Table of band gaps for crystals of space group Fd-3m

The following 11 crystals of space group Fd-3m were calculated with PBE0@PBE. The program was GPAW. The table shows their band gaps. Before these calculations, all structures were relaxed with PBE. The column for mean atomic mass is taken from the formula alone, not from the calculations.

| crystal | band gap (eV) | mean atomic mass (u) |
|---|---|---|
| Si3N4 | 5.360 | 20 |
| LiRhO2 | 3.951 | 35 |
| Ge3N4 | 3.830 | 39 |
| NaRhO2 | 3.795 | 39 |
| Cd2Sb2O7 | 2.494 | 53 |
| Sn2Sb2O7 | 3.794 | 54 |
| SnS2 | 2.747 | 61 |
| Ta2Cd2O7 | 4.284 | 64 |
| AgReS4 | 2.687 | 70 |
| HfS2 | 2.236 | 81 |
| SrSnSe2 | 2.696 | 91 |

At the top of the range lies Si3N4, with a band gap of 5.360 eV. At the bottom lies HfS2, with 2.236 eV. The band gap and the mean atomic mass tend to move in opposite directions. Where the band gap is larger, the mean atomic mass is mostly lower.

Not every pair follows this. Ta2Cd2O7 has a band gap of 4.284 eV, and NaRhO2 one of 3.795 eV. The mean atomic mass of Ta2Cd2O7 is higher, however, at 64 u compared with 39 u. The mean band gap is 2.557 eV among the 3 crystals that contain sulfur. It is 3.776 eV among all other entries. Compare SnS2 and SrSnSe2. Their band gap is nearly the same, 2.747 eV and 2.696 eV. Their mean atomic mass, however, differs clearly: 61 u and 91 u.